Using SevenNet 0.13.0 with SevenNet-0, the elastic constant C33, elastic constant C12, Young's modulus and maximum zone-centre phonon frequency without LO shift were calculated for 19 crystals that contain magnesium, and the results are gathered in the table.

```
crystal      structure  C33 (GPa)  C12 (GPa)  Young's modulus (GPa)  max. phonon at Γ, no LO shift (cm⁻¹)
Mg2HfTiO6       P4/mmm     342.88     173.19                  190.7                                   920
MgAlInO4           R3m     240.14     123.68                  154.8                                   669
Mg4ScAlO7     P6_3/mmc     237.14     108.21                  149.4                                   731
Mg2GaIn3O8        R-3m     221.98     102.27                  141.5                                   586
MgZnO2           P-4m2     144.28      57.15                  114.0                                   514
MgZn4O5          I-4m2     147.47      67.42                  104.9                                   590
Mg5HgO6          P-6m2     166.09     122.73                   96.4                                   555
MgPtO2            R-3m     298.06      64.92                   85.0                                   581
MgZn2CdO4          R3m     202.89      84.97                   85.0                                   564
MgZn4S5            R3m     116.44      51.24                   74.2                                   339
MgZn5S6             R3     111.11      52.21                   73.4                                   321
MgZn2Cd3O6        P3m1     166.72      82.68                   69.4                                   548
MgZn2SeS2         P3m1     107.44      46.51                   64.0                                   332
MgZn2CdS4         P3m1     101.60      46.17                   59.5                                   332
Mg2SnF6          P-62m      90.04      50.73                   59.2                                   413
MgZn5Cd2Se8       P3m1      93.45      41.31                   46.5                                   277
MgZnCd2Se4         R3m      79.65      35.42                   44.4                                   271
Mg4Ta2Se9        P-3c1      75.19      37.85                   39.6                                   234
Mg3Te2Se         I-4m2      51.53      21.28                   37.4                                   273
```

Broadly, crystals with a higher elastic constant C12 also tend to have a higher maximum zone-centre phonon frequency without LO shift. Mg5HgO6 does not fit this tendency: its elastic constant C12 is higher than that of MgZn4O5 (122.73 GPa against 67.42 GPa), yet its maximum zone-centre phonon frequency without LO shift is lower (555 cm⁻¹ against 590 cm⁻¹).